# Calculated Fermi velocity and density of states near the Fermi level for crystals of two elements

We look at 8 crystals of two elements in this table. The Fermi velocity and density of states near the Fermi level were calculated with PW91, using Elk 10.4.9. The crystal structures were relaxed beforehand with a different method, r2SCAN. No calculation is behind the mean atomic mass. You can read it off the formula.

```
crystal	structure	mean Fermi velocity (×10⁵ m/s)	DOS within 0.2 eV of the Fermi level (states/eV per atom)	mean atomic mass (u)
CuAu	P4/mmm	11.0	0.31	130
ScAg	CsCl type	4.3	0.85	76
GdAg	CsCl type	3.2	1.23	133
SnPb	P4/mmm	11.8	0.61	163
Y2Si	R-3m	2.4	1.14	69
Ag2Pb	antifluorite	10.1	0.41	141
LaAg	CsCl type	4.5	1.07	123
Y2B	R-3m	1.7	1.74	63
```

Crystals with a higher density of states near the Fermi level tend to have a lower Fermi velocity. GdAg and Y2Si break the pattern. GdAg has the higher density of states near the Fermi level, at 1.23 states/eV per atom against 1.14 states/eV per atom. Its Fermi velocity, 3.2 ×10⁵ m/s, is higher than the 2.4 ×10⁵ m/s of Y2Si. The density of states near the Fermi level spans a range from 0.31 states/eV per atom for CuAu to 1.74 states/eV per atom for Y2B.